For 9 films with (010) faces that contain selenium, the following table gives the minimum direct gap, electron affinity and ionisation energy as calculated with HSE06 in VASP.

| crystal | crystal structure | film | minimum direct gap (eV) | electron affinity (eV) | ionisation energy (eV) |
|---|---|---|---|---|---|
| SrAgBiSe3(010) | P2_1/m | 10.4 Å | 2.19 | 3.7 | 5.9 |
| Cu2SiSeS2(010) | Imm2 | 11.0 Å | 1.48 | 3.8 | 5.3 |
| Mg2CdSe3(010) | Cc | 12.7 Å | 3.10 | 3.7 | 6.8 |
| ZnGaAgSe3(010) | Cm | 10.0 Å | 2.34 | 3.9 | 6.2 |
| Mg2CdSeS2(010) | Cmc2_1 | 10.7 Å | 3.38 | 3.4 | 6.8 |
| Ag2SnTe2Se(010) | Cmc2_1 | 20.1 Å | 0.88 | 4.5 | 5.4 |
| SnPb4TeSe4(010) | R3m | 8.7 Å | 1.46 | 3.4 | 4.8 |
| Mg6Se5S(010) | C2/m | 11.5 Å | 2.14 | 3.4 | 5.6 |
| Pb2TeSe(010) | C2/m | 17.8 Å | 1.26 | 3.7 | 5.0 |

The table shows a general tendency for the ionisation energy to increase along with the minimum direct gap, although not in every case. The tendency does not hold for SnPb4TeSe4(010) and Ag2SnTe2Se(010). With 1.46 eV against 0.88 eV, SnPb4TeSe4(010) has the larger minimum direct gap, yet its ionisation energy is lower: 4.8 eV against 5.4 eV.